Results for films with (010) faces: surface energy and ionisation energy

For 16 films with (010) faces, the surface energy and ionisation energy were calculated with r2SCAN in the unnamed plane-wave code. The results follow.

| crystal | crystal structure | film | surface energy (J/m²) | ionisation energy (eV) |
|---|---|---|---|---|
| Cu2GeS3(010) | Imm2 | 22.1 Å | 0.38 | 4.80 |
| TaVO5(010) | P2_1/m | 9.3 Å | 0.80 | 6.67 |
| MgZn3O4(010) | Cm | 6.5 Å | 1.25 | 6.00 |
| AlBN2(010) | Pmc2_1 | 20.1 Å | 3.04 | 5.38 |
| ScInN2(010) | C2/m | 6.5 Å | 2.20 | 4.45 |
| GaIn3P4(010) | Cm | 10.2 Å | 0.73 | 5.43 |
| InAgS2(010) | Pna2_1 | 4.1 Å | 0.39 | 6.17 |
| Ga4CdBi4S(010) | R3m | 6.6 Å | 0.38 | 4.54 |
| OsP2(010) | Pnnm | 8.8 Å | 2.03 | 5.40 |
| Mg4ZnO5(010) | Immm | 6.3 Å | 1.04 | 5.06 |
| LaSi(010) | Pnma | 4.0 Å | 0.88 | 2.62 |
| CaO2(010) | C2/c | 3.5 Å | 1.07 | 5.47 |
| Ba3P4(010) | Fdd2 | 9.2 Å | 0.52 | 2.78 |
| NaHO(010) | P2_1/m | 6.7 Å | 0.51 | 4.41 |
| Ga2In2Te5S(010) | Cm | 8.3 Å | 0.26 | 5.63 |
| Al4GaAs5(010) | Cm | 6.0 Å | 0.88 | 5.58 |

No clear relation between ionisation energy and surface energy is apparent in this table. The highest surface energy in the table belongs to AlBN2(010) (3.04 J/m²), the lowest to Ga2In2Te5S(010) (0.26 J/m²).